**Change in volume per atom and distance to the site's neighbours of point defects in crystals that contain cobalt**

This table gives change in volume per atom and distance to the site's neighbours for 20 point defects in crystals that contain cobalt. They were computed in GPAW 26.7.0 at the PBE level.

| crystal | crystal structure | defect | change in volume (%) | mean distance to neighbours (Å) |
|---|---|---|---|---|
| CoF2 | P4_2/mnm | Al-doped, cell of 24 atoms | −0.8 | 1.8577 |
| Co3Cu3Pt2 | P-4m2 | 25% Ir | −0.5 | 2.6126 |
| Zr4Co7Ge6 | Im-3m | 12.5% Hf | −0.1 | 2.8049 |
| Li2CoCl4 | Cmmm | Cu-doped, cell of 28 atoms | −0.1 | 2.4964 |
| Al4CoRu | R-3m | 25% Ge | 0.0 | 2.4481 |
| Co3Cu | P-6m2 | 16.7% Ni | 0.0 | 2.4880 |
| HfCo2Si2 | I4/mmm | Zr-doped, −1.5% biaxial strain in the (001) plane, cell of 25 atoms | 0.1 | 2.9571 |
| Fe2CoNi | P4/mmm | 25% Cu | 0.4 | 2.6469 |
| TaCo2Ru | P4/mmm | 25% Pd | 0.5 | 2.6645 |
| FeCoNiPt | Pmmm | 25% Au, −1% biaxial strain in the (001) plane | 1.0 | 2.6268 |
| CoSi2 | fluorite | As-doped, cell of 24 atoms | 1.0 | 2.3418 |
| CoGe | P2_13 | Ru-doped, cell of 32 atoms | 1.3 | 2.7001 |
| Co3Sn2S2 | R-3m | Bi-doped, cell of 28 atoms | 1.5 | 2.7388 |
| Ga3CoCu | P3m1 | Ir-doped, cell of 30 atoms | 1.7 | 2.6444 |
| CoCu | P-3m1 | 8.33% Ag | 2.3 | 2.6017 |
| Co3IrSi4 | R3 | Sb-doped, cell of 32 atoms | 2.5 | 2.7131 |
| Co4NiSi10 | C2/m | 25% Pt | 5.2 | 2.4962 |
| Co2Rh | P-6m2 | 12.5% Au | 5.3 | 2.7744 |
| CoNi3Si8 | Pm-3m | Bi-doped, cell of 24 atoms | 6.0 | 2.5246 |
| FeCoMo4B4 | P4/m | 25% Ga | 10.5 | 2.2112 |

FeCoMo4B4 with 25% Ga has the largest change in volume per atom, 10.5 %, while Al-doped CoF2 has the smallest, −0.8 %. No clear connection between the distance to the site's neighbours and the change in volume per atom appears in these data.